# Density and lattice parameter a of crystals of space group P4/mmm that contain fluorine

The table lists the density and lattice parameter a of 7 crystals of space group P4/mmm that contain fluorine, all calculated with PBEsol in CP2K.

```
crystal    density (g/cm³)   a (Å)
CsRbMg2F6              4.4  4.1569
RbNaMg2F6              3.5  4.0217
Cs2HgPbF6              6.2  4.7566
SrMgF4                 4.0  3.7662
RbMg2TlF6              5.4  4.0996
K2HF                   2.0  3.8363
KNb4O5F                5.8  4.1627
```

No crystal in the table exceeds the lattice parameter a of Cs2HgPbF6, and none falls below that of SrMgF4. The table shows a tendency for the density to rise along with the lattice parameter a. Compare CsRbMg2F6 and RbMg2TlF6: the lattice parameter a is 4.1569 Å for CsRbMg2F6 and 4.0996 Å for RbMg2TlF6, while the density is 4.4 g/cm³ and 5.4 g/cm³. Against the tendency, the density of CsRbMg2F6 is lower.